The table lists the outward shift of the neighbours and maximum shift of a host atom of 17 oxygen vacancies in crystals that contain oxygen, calculated with SevenNet-0 in SevenNet 0.13.0.

```
crystal	crystal structure	defect	mean outward shift of neighbours (Å)	max. shift of a host atom (Å)
HfO2	P4_2/nmc	O vacancy, −3% biaxial strain in the (001) plane, cell of 23 atoms	-0.1	0.15
Ba3ZrSnO7	I4mm	O vacancy (next to 1 Sn), cell of 23 atoms	-0.1	0.16
TiO	C2/m	O vacancy (site 1 of 3), cell of 29 atoms	0.2	0.21
ZrHfSi2O8	I-4m2	O vacancy (site 1 of 2), cell of 35 atoms	-0.2	0.22
ZrHfTi2O8	I-4	O vacancy (site 2 of 2), cell of 23 atoms	0.0	0.23
Si2GeSnO8	Pm	O vacancy (site 7 of 8), cell of 47 atoms	0.0	0.23
AlGaIn2O6	P-6m2	O vacancy (next to 1 Ga and 3 In), cell of 39 atoms	0.1	0.27
HfTiPb2O6	Pmm2	O vacancy (next to 1 Hf and 1 Ti), cell of 39 atoms	0.1	0.28
Mg2SiGeO6	Cm	O vacancy (next to 1 Ge and 2 Mg), cell of 29 atoms	0.0	0.32
ZrTiO4	Pmc2_1	O vacancy (next to 1 Ti and 2 Zr), cell of 23 atoms	0.0	0.50
TiO2	Pnma	O vacancy (2-fold site), cell of 23 atoms	0.3	0.51
NbIr2WO8	Cmmm	O vacancy (next to 2 Ir and 1 Nb), cell of 23 atoms	-0.4	0.54
MgZnO2	I4_1/amd	O vacancy, cell of 31 atoms	-0.1	0.56
Y2TaNbO8	C2	O vacancy (site 3 of 4), cell of 23 atoms	0.6	0.58
ZrHf2MoO8	Amm2	O vacancy (site 4 of 6), cell of 23 atoms	-0.1	0.79
ScNb2InO8	P2	O vacancy (next to 1 In, 1 Nb and 1 Sc), cell of 23 atoms	-0.1	0.93
NbVO5	Cm	O vacancy (next to 1 Nb and 2 V), cell of 27 atoms	0.0	2.57
```

The maximum shift of a host atom does not vary in any consistent way with the outward shift of the neighbours among these crystals. The 4 crystals in the table that contain niobium differ in mean maximum shift of a host atom from the others: 1.16 Å compared with 0.34 Å. The maximum shift of a host atom ranges from 0.15 Å for the O vacancy in HfO2 to 2.57 Å for the O vacancy in NbVO5.